# Computed mean nearest-neighbour distance, density and density of states near the Fermi level of crystals that contain molybdenum

The following table gives calculated mean nearest-neighbour distance, density and density of states near the Fermi level for 10 crystals that contain molybdenum. The calculations used LDA as implemented in GPAW. The mean atomic mass is determined by the formula and is independent of the calculations.

```
crystal,structure,mean nearest-neighbour distance (Å),density (g/cm³),mean atomic mass (u),DOS within 0.2 eV of the Fermi level (states/eV per atom)
W3Mo,Fm-3m,2.71,17.6,161.9,0.51
WMo,P4/nmm,2.70,15.3,139.9,0.54
Mo2B,I4/mcm,2.35,9.6,67.6,0.69
MoP,NiAs type,2.43,7.6,63.5,0.42
TaWMoP3,P-6,2.44,10.7,92.3,0.32
HfNb2MoC4,C2/m,2.19,9.8,63.5,0.41
Pt3IrMo4,Pmm2,2.71,16.7,145.2,0.61
Ti2CuMo,Heusler,2.64,7.5,63.8,0.77
MoC,NiAs type,2.17,8.9,54.0,0.36
Zn6Mo,Fm-3m,2.64,7.7,69.7,0.73
```

Crystals with a larger mean nearest-neighbour distance generally have a higher mean atomic mass as well. One departure from the trend concerns Ti2CuMo and TaWMoP3. The mean nearest-neighbour distance is 2.64 Å for Ti2CuMo and 2.44 Å for TaWMoP3, while the mean atomic mass is 63.8 u and 92.3 u respectively, so the mean atomic mass of Ti2CuMo is lower.